### Calculated maximum atomic spin moment and density of states near the Fermi level of crystals of space group Pm

Below are the calculated maximum atomic spin moment and density of states near the Fermi level of 11 crystals of space group Pm. All values come from PBE calculations in GPAW 26.7.0.

```
crystal      max. spin moment of an atom (μB)  DOS within 0.2 eV of the Fermi level (states/eV per atom)
MnFe4Pd3Pt2                             3.576                                                      0.701
MnFe4Co3Pt2                             3.260                                                      0.592
Fe4CoNi4Pt                              2.795                                                      0.772
Fe3Rh3AsP2                              2.371                                                      0.684
Fe3Mo3GeSn                              2.239                                                      0.654
GaFe3Mo3Ge                              2.184                                                      0.703
AlFe3Mo3Ge                              2.145                                                      0.786
Fe3Ni3AsP2                              1.841                                                      0.681
CoNi3Ag2Sn2                             1.375                                                      0.788
CoRu3Si4                                0.496                                                      0.625
CoNiRu2Si4                              0.348                                                      0.307
```

In this set, CoNiRu2Si4 has the lowest density of states near the Fermi level, 0.307 states/eV per atom, and CoNi3Ag2Sn2 the highest, 0.788 states/eV per atom. Within this set, knowing the density of states near the Fermi level of a crystal says little about its maximum atomic spin moment. Although the density of states near the Fermi level of MnFe4Pd3Pt2 (0.701 states/eV per atom) is close to that of GaFe3Mo3Ge (0.703 states/eV per atom), their maximum atomic spin moment differs clearly: 3.576 μB against 2.184 μB. The 8 crystals that contain iron have a mean density of states near the Fermi level of 0.697 states/eV per atom. For the others, the mean is 0.573 states/eV per atom.

Some of these crystals exist only on paper, and calculations of this kind do not show which of them can be made.